The following table gathers calculated mean nearest-neighbour distance, band gap and maximum zone-centre phonon frequency without LO shift for 10 crystals that contain silver. The calculations were performed in tblite at the GFN1-xTB level.

| crystal | structure | mean nearest-neighbour distance (Å) | band gap (eV) | max. phonon at Γ, no LO shift (cm⁻¹) |
|---|---|---|---|---|
| AgC12 | P6/mmm | 1.563 | 0.000 | 1495.8 |
| CdAgC12 | P6/mmm | 1.725 | 0.000 | 1480.4 |
| AgW3S3 | P6_3/m | 2.578 | 0.000 | 350.5 |
| Ag5Cl4F | I4/mmm | 2.566 | 1.500 | 265.5 |
| CuAgCl2 | P3m1 | 2.429 | 1.690 | 261.1 |
| Ag5Br4F | I4/mmm | 2.627 | 1.276 | 250.8 |
| Ag5AuCl6 | R3 | 2.615 | 2.080 | 229.9 |
| Ag2BrCl | P4/nmm | 2.773 | 1.537 | 200.1 |
| Ag3Br2Cl | P-3m1 | 2.862 | 1.771 | 184.1 |
| AgI | rock salt | 3.070 | 1.700 | 52.0 |

The mean nearest-neighbour distance ranges from 1.563 Å for AgC12 to 3.070 Å for AgI. On the whole, crystals with a higher maximum zone-centre phonon frequency without LO shift have a smaller mean nearest-neighbour distance, though the tendency is not without exceptions. Compare AgW3S3 with CuAgCl2: the maximum zone-centre phonon frequency without LO shift is higher for AgW3S3 (350.5 cm⁻¹, against 261.1 cm⁻¹), whereas the mean nearest-neighbour distance is larger (2.578 Å, against 2.429 Å).